Computed maximum gap near the Fermi level and maximum atomic spin moment of point defects in crystals that contain silicon

The following table covers 8 point defects in crystals that contain silicon. It shows their calculated maximum gap near the Fermi level and maximum atomic spin moment, obtained with PBE0@PBE in GPAW 26.7.0. These results rest on structures relaxed with r2SCAN, which is another method than the one used here.

```
crystal   crystal structure                                      defect  max. gap near the Fermi level (eV)  max. spin moment of an atom (μB)
Li2SiO3              Cmc2_1                Si vacancy, cell of 35 atoms                                3.90                               0.6
YTaSi2O8                I-4  Si vacancy (site 1 of 2), cell of 23 atoms                                2.66                               0.4
SnSiO4                 Cmmm                                     12.5% N                                3.57                               0.3
Mg2SiO4               P-3m1                   F-doped, cell of 42 atoms                                3.64                               0.3
Si2N2O               Cmc2_1                  Sb-doped, cell of 30 atoms                                2.34                               0.2
SiO2               P4_12_12                                    12.5% Sb                                3.25                               0.2
Si2GeN4                  Pm                  Sb-doped, cell of 28 atoms                                2.13                               0.2
Si2GeO6                  C2                                      25% Ga                                5.40                               0.1
```

Of all the crystals here, the Si vacancy in Li2SiO3 has the largest maximum atomic spin moment, with 0.6 μB. The smallest maximum atomic spin moment is found for Si2GeO6 with 25% Ga, with 0.1 μB. The maximum gap near the Fermi level and the maximum atomic spin moment show no clear relation in this table.